The electron mean free path at 300 K, transverse speed of sound, elastic constant C13 and elastic constant C11 of 15 crystals of three elements are listed below. They were computed with the unnamed code, using PBEsol.

\begin{tabular}{lrrrrr}
\hline
crystal & structure & electron mean free path at 300 K (nm) & transverse speed of sound (km/s) & C13 (GPa) & C11 (GPa) \\
\hline
Ta2Al3Ni & R-3m & 7.2 & 3.64 & 103 & 340.1 \\
ZrTaSi2 & P4/mmm & 3.2 & 2.77 & 39 & 219.0 \\
Hf4CN2 & I4/mmm & 3.9 & 3.04 & 122 & 427.8 \\
TiAlMo2 & P4/mmm & 5.0 & 3.27 & 103 & 242.6 \\
TiTaGe2 & P4/mmm & 2.9 & 2.46 & 43 & 215.8 \\
Ti2AlAg & P3m1 & 2.9 & 3.15 & 65 & 190.2 \\
Ti3Ru2Mo & P4/mmm & 8.8 & 3.25 & 136 & 363.6 \\
SrGa3Pt & I4mm & 7.2 & 1.99 & 67 & 118.5 \\
Pt3Ru3W2 & P-6m2 & 6.9 & 2.96 & 212 & 525.9 \\
V3MoN4 & P-6m2 & 17.6 & 6.16 & 161 & 696.5 \\
InAg6Sn & P-6m2 & 14.8 & 1.76 & 78 & 137.8 \\
VWC & I-4m2 & 2.9 & 3.46 & 151 & 615.3 \\
Zr3HfN4 & P-6m2 & 9.4 & 4.27 & 135 & 516.0 \\
BaMgAl3 & I-4m2 & 10.7 & 3.29 & 32 & 82.4 \\
In3NiCu & P3m1 & 23.2 & 2.21 & 56 & 138.7 \\
\hline
\end{tabular}

At the top of the range in elastic constant C13 stands Pt3Ru3W2, with 212 GPa. At the bottom stands BaMgAl3, with 32 GPa. Crystals with a higher elastic constant C11 mostly have a higher elastic constant C13 as well. There are exceptions. The tendency fails for ZrTaSi2 and SrGa3Pt. Of the two, ZrTaSi2 has the higher elastic constant C11, with 219.0 GPa against 118.5 GPa. But the elastic constant C13 of ZrTaSi2 is lower: 39 GPa against 67 GPa. TiTaGe2 and InAg6Sn also depart from the trend. With 215.8 GPa, TiTaGe2 has a higher elastic constant C11 than InAg6Sn, which has 137.8 GPa. The elastic constant C13 of TiTaGe2 (43 GPa) is still lower than the elastic constant C13 of InAg6Sn (78 GPa). For Pt3Ru3W2 and Zr3HfN4, the elastic constant C11 is nearly the same, 525.9 GPa against 516.0 GPa. The elastic constant C13 differs clearly, 212 GPa against 135 GPa.